Below are 13 crystals of 5 elements with their reflectance at 589 nm, volume per atom, density and formation energy, each calculated with r2SCAN using VASP. Calculations of this kind do not show whether all of these crystals can be made, and some exist only on paper.

```
crystal	structure	reflectance at 589 nm (%)	volume per atom (Å³)	density (g/cm³)	formation energy (eV/atom)
ZnGa2In2CdO8	Pm	13.4	12.28	6.521	-1.8249
ZnGa2In2CuO8	Pm	13.1	11.68	6.359	-1.7343
CuAgHgSiSe4	I-4	27.0	24.11	6.165	-0.3322
Ag2HgSnSe2S2	Amm2	26.2	26.33	5.968	-0.2919
Ag2HgSnSe2S2	Cm	26.1	26.37	5.958	-0.2936
Mg2Ag4GeSnSe8	C2	30.3	26.56	5.092	-0.5692
Ca2AgAu3Si2S8	P2	21.2	23.03	4.918	-0.9060
MgCuAgSiSe4	I-4	25.1	23.43	4.780	-0.6192
Ca2Ag3AuSi2S8	P2	21.5	21.56	4.396	-0.9407
AlGa3Te2Se2S2	P1	23.0	27.44	4.317	-0.7387
AlGaTeSeS	Cc	21.5	27.39	4.066	-0.8019
Al3B3SbP2N3	P31m	26.0	12.33	3.804	-0.6911
Mg4GaInAg2S8	Amm2	16.9	22.77	3.437	-1.1301
```

Crystals with a higher reflectance at 589 nm mostly have a higher formation energy. One exception: Mg2Ag4GeSnSe8 has a higher reflectance at 589 nm than Ag2HgSnSe2S2 (Amm2) (30.3 % against 26.2 %), while its formation energy is lower (−0.5692 eV/atom against −0.2919 eV/atom). The reflectance at 589 nm is highest for Mg2Ag4GeSnSe8 (30.3 %) and lowest for ZnGa2In2CuO8 (13.1 %). Mean reflectance at 589 nm: 14.5 % for the 3 crystals that contain indium, 24.8 % for the rest.